Calculated Debye temperature and longitudinal speed of sound of crystals that contain antimony

This table gives Debye temperature and longitudinal speed of sound for 10 crystals that contain antimony. Calculations done in VASP at the PBEsol level.

```
crystal                elastic Debye temperature (K)  longitudinal speed of sound (km/s)
TlCdSbS (R3m)                                 161.45                                3.15
AlGaIn2Sb4 (Pmm2)                             219.77                                3.77
Al2In2Sb3As (Cmm2)                            242.34                                4.14
GaAlSb2 (Pmc2_1)                              265.17                                4.35
CaLiSb (P4/nmm)                               306.98                                4.46
LuNiSb (half-Heusler)                         319.92                                4.47
Sr2BiSbO6 (C2/m)                              358.13                                5.34
NiSbS (P2_13)                                 377.30                                5.26
Ca2BiSbO6 (C2/m)                              407.46                                5.84
GaBSbN (Pmn2_1)                               470.49                                5.92
```

Where the longitudinal speed of sound is higher, the Debye temperature is mostly higher as well. Compare Sr2BiSbO6 and NiSbS. Sr2BiSbO6 has the higher longitudinal speed of sound, 5.34 km/s against 5.26 km/s. But its Debye temperature is lower, 358.13 K against 377.30 K. Largest value of longitudinal speed of sound is for GaBSbN (5.92 km/s). Smallest is for TlCdSbS (3.15 km/s).